### Films with (10-10) faces: work function and density of states near the Fermi level

Calculations with PBE in CP2K supply the work function and density of states near the Fermi level of 16 films with (10-10) faces, and these values make up the table below. The geometries were not optimized anew: they had been relaxed beforehand with LDA.

```
crystal           crystal structure                     film  work function (eV)  DOS within 0.2 eV of the Fermi level (states/eV per atom)
WMo2(10-10)               CdI2 type                    3.8 Å                4.07                                                      1.054
Al2Fe4Ni3(10-10)                  –  10 Å, Al at the surface                4.41                                                      0.889
TiS(10-10)                NiAs type                   13.8 Å                3.98                                                      0.866
MoP(10-10)                        –    8 Å, P at the surface                4.81                                                      0.637
Nb2CN(10-10)                   R-3m                    4.5 Å                4.25                                                      0.623
Mo3P2C(10-10)                     –    8 Å, C at the surface                4.20                                                      0.609
TiMoN2(10-10)                 P-3m1                    4.9 Å                4.22                                                      0.510
Hf3CN2(10-10)                 P-3m1                    5.5 Å                3.86                                                      0.492
NbN(10-10)                NiAs type                   10.2 Å                3.56                                                      0.475
CuPtSn2(10-10)                P-3m1                    7.1 Å                4.25                                                      0.442
GeSn(10-10)               NiAs type                   10.1 Å                4.13                                                      0.429
LiFeS2(10-10)                 P-3m1                    5.8 Å                4.92                                                      0.416
AgAuSn2(10-10)                P-3m1                   14.9 Å                4.20                                                      0.411
Zr2HfN3(10-10)                P-3m1                   11.0 Å                3.78                                                      0.361
TaN(10-10)                    P-62m                   16.3 Å                4.36                                                      0.226
Ag2F(10-10)               CdI2 type                   12.5 Å                4.97                                                      0.106
```

For these crystals, knowing the density of states near the Fermi level tells us little about the work function. For the 6 crystals that contain nitrogen, the mean work function amounts to 4.00 eV, compared with 4.39 eV for the remainder of the table.